# Crystals that contain nitrogen: minimum direct gap, minimum optical phonon frequency, refractive index and birefringence

The table lists 6 crystals that contain nitrogen. For each, it gives the minimum direct gap, minimum optical phonon frequency, refractive index and birefringence. All values were calculated with PBE in the unnamed code.

| crystal | structure | minimum direct gap (eV) | min. optical phonon at Γ (cm⁻¹) | long-wavelength refractive index | birefringence, extraordinary less ordinary index |
|---|---|---|---|---|---|
| AlGa2N3 | P6_3mc | 2.32 | 79.25 | 2.3 | 0.0363 |
| ScAl3N4 | Pm-3m | 2.11 | 249.54 | 2.6 | 0.0000 |
| Si2GeN4 | I-42d | 3.20 | 200.84 | 2.3 | 0.0000 |
| BN | wurtzite | 8.24 | 471.81 | 2.2 | 0.0371 |
| Ti3Si3N8 | P-6 | 2.12 | 125.21 | 2.5 | 0.0333 |
| Al3Ga5N8 | P3m1 | 2.30 | 65.37 | 2.3 | 0.0355 |

The top value of the minimum direct gap belongs to BN: 8.24 eV. The bottom value belongs to ScAl3N4: 2.11 eV. There is an inverse trend here. Where the minimum direct gap is larger, the refractive index is mostly lower. 3 of the crystals contain aluminium. Their mean minimum direct gap is 2.24 eV. For the others it is 4.52 eV.